Summary of computed density and formation energy for crystals of four elements

Calculations with AM05, carried out in SIESTA, gave the density and formation energy of 13 crystals of four elements shown in the table.

| crystal | density (g/cm³) | formation energy (eV/atom) |
|---|---|---|
| Al2In3BP6 (Cm) | 3.85 | -0.18 |
| CsTlPb2Br6 (Pmn2_1) | 5.50 | -1.24 |
| Cd3Hg2Se3S2 (R3m) | 6.18 | -0.45 |
| TaInSeS (Pmc2_1) | 7.69 | -0.82 |
| Ga4SbAsP2 (Cm) | 4.81 | -0.26 |
| Mg3CdSe2S2 (Cmm2) | 3.33 | -1.12 |
| In2CuAgSe4 (I-4) | 5.60 | -0.37 |
| AlB6P3N4 (Cm) | 3.31 | -0.62 |
| Mg4Te2SeS (Pm) | 3.28 | -1.02 |
| Sr2TiSnO6 (P4/mmm) | 5.69 | -2.75 |
| TiTaSiGe (Pmm2) | 8.77 | -0.41 |
| Ga3InAsN3 (P3m1) | 6.01 | -0.21 |
| Al2In6SbAs7 (Amm2) | 5.16 | -0.24 |

The data gave no indication that the density and the formation energy were related.

These calculations did not establish whether every crystal listed can be synthesised. Some are known only as hypothetical structures.